# Point defects in crystals that contain selenium: substitution energy and maximum atomic spin moment

The table lists the substitution energy and maximum atomic spin moment of 7 point defects in crystals that contain selenium. All values were calculated with r2SCAN+rVV10 in VASP.

| crystal | crystal structure | defect | substitution energy (eV) | max. spin moment of an atom (μB) |
|---|---|---|---|---|
| InSe | P6_3/mmc | Mo-doped, cell of 32 atoms | 5.32 | 1.78 |
| ZrSe2 | CdI2 type | Au-doped, cell of 27 atoms | 5.96 | 0.18 |
| GeBiSb3Se7 | P3m1 | Ti-doped, cell of 48 atoms | -2.12 | 0.86 |
| TiSe2 | CdI2 type | Mn-doped, cell of 27 atoms | 2.09 | 3.28 |
| GeBi4Se7 | P-3m1 | Sn-doped, cell of 36 atoms | 0.30 | 0.19 |
| GeBi2Se4 | R3m | Li-doped, cell of 28 atoms | -1.56 | 0.19 |
| WMo2Te4Se2 | P-6m2 | As-doped, cell of 36 atoms | 0.75 | 0.18 |

The maximum atomic spin moment does not follow the substitution energy in any clear way in these data. The highest substitution energy belongs to Au-doped ZrSe2 (5.96 eV). The lowest substitution energy belongs to Ti-doped GeBiSb3Se7 (-2.12 eV).

All defects carry no charge. Atoms are exchanged with the pure elements when computing the energies.